For 6 crystals that contain bismuth, the bulk modulus and elastic constant C13 were calculated with MACE-MPA-0 in MACE. The results are listed in the table below.

<table>
<tr><th>crystal</th><th>structure</th><th>bulk modulus (GPa)</th><th>C13 (GPa)</th></tr>
<tr><td>Li2NbBiO6</td><td>R-3</td><td>118.70</td><td>82</td></tr>
<tr><td>InAg5BiO6</td><td>P312</td><td>78.63</td><td>67</td></tr>
<tr><td>Zr2InBiTe2</td><td>P-4m2</td><td>83.78</td><td>51</td></tr>
<tr><td>LaAgBiSb</td><td>P4/nmm</td><td>60.39</td><td>44</td></tr>
<tr><td>Sr2SnBiP2</td><td>P4mm</td><td>35.62</td><td>19</td></tr>
<tr><td>RbLaBi</td><td>I4/mmm</td><td>18.68</td><td>9</td></tr>
</table>

Sorted by bulk modulus, the crystals fall roughly into the same order by elastic constant C13. A higher bulk modulus usually comes with a higher elastic constant C13. The tendency does not hold for Zr2InBiTe2 and InAg5BiO6. The bulk modulus of Zr2InBiTe2, 83.78 GPa, is higher than that of InAg5BiO6, 78.63 GPa, but its elastic constant C13, 51 GPa, is lower than the 67 GPa of InAg5BiO6.